Calculated maximum atomic spin moment, maximum shift of a host atom and maximum gap near the Fermi level for point defects in crystals that contain magnesium

This entry covers 6 point defects in crystals that contain magnesium. Their maximum atomic spin moment, maximum shift of a host atom and maximum gap near the Fermi level come from r2SCAN+rVV10 calculations run in the unnamed plane-wave code.

<table>
<tr><th>crystal</th><th>crystal structure</th><th>defect</th><th>max. spin moment of an atom (μB)</th><th>max. shift of a host atom (Å)</th><th>max. gap near the Fermi level (eV)</th></tr>
<tr><td>KMgF3</td><td>cubic perovskite</td><td>K vacancy, cell of 39 atoms</td><td>0.043</td><td>0.07</td><td>8.274</td></tr>
<tr><td>Mg2SiO4</td><td>spinel</td><td>Mg vacancy, cell of 55 atoms</td><td>0.200</td><td>0.14</td><td>5.547</td></tr>
<tr><td>Mg3BN3</td><td>P4/mmm</td><td>Mg vacancy (5-fold site), cell of 55 atoms</td><td>0.393</td><td>0.17</td><td>1.099</td></tr>
<tr><td>MgNiO3</td><td>R-3</td><td>H interstitial, cell of 41 atoms</td><td>0.847</td><td>0.35</td><td>1.024</td></tr>
<tr><td>Mg2VO3</td><td>Immm</td><td>V vacancy, cell of 47 atoms</td><td>2.285</td><td>0.16</td><td>2.277</td></tr>
<tr><td>MgMnTeO6</td><td>P312</td><td>O vacancy, cell of 26 atoms</td><td>2.788</td><td>0.25</td><td>1.128</td></tr>
</table>

The K vacancy in KMgF3 has the largest maximum gap near the Fermi level in the table, at 8.274 eV, and the H interstitial in MgNiO3 the smallest, at 1.024 eV. The maximum shift of a host atom mostly falls as the maximum gap near the Fermi level rises. The O vacancy in MgMnTeO6 and the Mg vacancy in Mg3BN3 go against this: the O vacancy in MgMnTeO6 has a maximum gap near the Fermi level of 1.128 eV and the Mg vacancy in Mg3BN3 one of 1.099 eV, but the maximum shift of a host atom is 0.25 Å for the O vacancy in MgMnTeO6 and 0.17 Å for the Mg vacancy in Mg3BN3, so that of the O vacancy in MgMnTeO6 is larger.